## Calculated effective electron mass, mean nearest-neighbour distance and minimum direct gap for sheets that contain sulfur

I ran PBEsol calculations in VASP 6.6.1 for 9 sheets that contain sulfur. The table gives their effective electron mass, mean nearest-neighbour distance and minimum direct gap.

```
crystal     electron mass (mₑ)  mean nearest-neighbour distance (Å)  minimum direct gap (eV)
Bi2Te2S                    0.1                                 3.00                     1.29
Sb2Te2S                    0.1                                 2.89                     0.85
As2Te2S                    0.1                                 2.71                     0.75
Ge2Bi2S5                   0.2                                 2.70                     0.75
GaSnSbS4                   0.5                                 2.63                     0.81
Al2GaIn3S6                 0.5                                 2.41                     2.15
W3MoS8                     0.4                                 2.40                     1.85
PdS2                       0.9                                 2.16                     1.69
Ta2BiPS4O4                 0.6                                 2.06                     2.42
```

Crystals with a larger mean nearest-neighbour distance mostly have a smaller effective electron mass. It is a tendency, not a strict rule. GaSnSbS4 is one case that doesn't fit. Its mean nearest-neighbour distance of 2.63 Å is larger than the 2.40 Å of W3MoS8. Its effective electron mass of 0.5 mₑ is larger than the 0.4 mₑ of W3MoS8. The 3 crystals that contain tellurium have a mean effective electron mass of 0.1 mₑ. The others average 0.5 mₑ.